### Table of density and formation energy for crystals that contain arsenic

For 9 crystals that contain arsenic, the density and formation energy listed here were obtained from calculations with MS-B86bl, carried out in VASP 6.6.1. The mean atomic mass given in the table is determined by the composition alone and does not derive from the calculations.

```
crystal	density (g/cm³)	formation energy (eV/atom)	mean atomic mass (u)
SiPbAs2 (I-42d)	6.33	0.0637	96.28
InAs (NiAs type)	6.72	0.0044	94.87
InAs (zinc blende)	5.41	-0.2418	94.87
AlIn3As3N (P3m1)	5.26	-0.0470	76.28
SiSnAs2 (I-42d)	5.12	0.1256	74.16
MgSiAs2 (I-42d)	3.51	-0.3394	50.56
B4As3P (Cm)	4.66	-0.1618	37.37
B2AsP (Cm)	4.14	-0.2566	31.88
B4AsP3 (Cm)	3.57	-0.3569	26.39
```

In general, a higher density is accompanied by a higher formation energy, though the relation is not strict. The tendency does not hold for InAs (NiAs type) and SiSnAs2. With a density of 6.72 g/cm³, InAs (NiAs type) lies above SiSnAs2 at 5.12 g/cm³, yet the formation energy of InAs (NiAs type) is lower, with 0.0044 eV/atom against 0.1256 eV/atom.